For 15 crystals of three elements, we collect here the density and band gap as calculated with revPBE using GPAW 26.7.0. The mean atomic mass in the table requires no calculation, since it follows from the formula. It is common for revPBE to underestimate band gaps compared with measurement. Because revPBE usually overestimates volumes slightly, the densities it gives are usually slightly too low.

\begin{tabular}{lrrrr}
\hline
crystal & structure & density (g/cm³) & band gap (eV) & mean atomic mass (u) \\
\hline
ScCuF4 & R-3m & 3.993 & 0.749 & 30.75 \\
MgBe2P2 & P-3m1 & 2.365 & 0.785 & 20.86 \\
InBAs2 & P-4m2 & 5.397 & 0.000 & 68.87 \\
GaAl3As4 & P-43m & 3.879 & 1.036 & 56.29 \\
Al2InAs3 & P3m1 & 4.207 & 0.634 & 65.59 \\
TiTaRu2 & Heusler & 11.531 & 0.000 & 107.74 \\
MgAl2C2 & P-3m1 & 2.873 & 1.696 & 20.46 \\
Al2AsP & R-3m & 3.742 & 0.000 & 39.96 \\
GaInN2 & R-3m & 7.660 & 0.413 & 53.14 \\
Si6SnPb & R3m & 4.154 & 0.000 & 61.80 \\
KNbSe3 & R3m & 4.200 & 0.292 & 73.78 \\
Al3GaP4 & P-43m & 2.670 & 1.713 & 34.32 \\
VAlFe2 & Heusler & 6.630 & 0.000 & 47.40 \\
Sc2PI3 & P4/mmm & 4.449 & 0.000 & 83.60 \\
Cd4SeS3 & P-43m & 4.708 & 0.941 & 78.10 \\
\hline
\end{tabular}

There is a general trend for the density to be higher where the mean atomic mass is higher. KNbSe3 does not fit this tendency: its mean atomic mass is higher than that of GaInN2 (73.78 u against 53.14 u), yet its density is lower (4.200 g/cm³ against 7.660 g/cm³). Density is mean atomic mass divided by volume per atom, so KNbSe3 can be less dense than GaInN2 despite its heavier atoms. Those atoms simply take up more room, at 29.170 Å³ per atom compared with 11.520 Å³. Among these crystals, TiTaRu2 has the highest density at 11.531 g/cm³, while MgBe2P2 has the lowest at 2.365 g/cm³.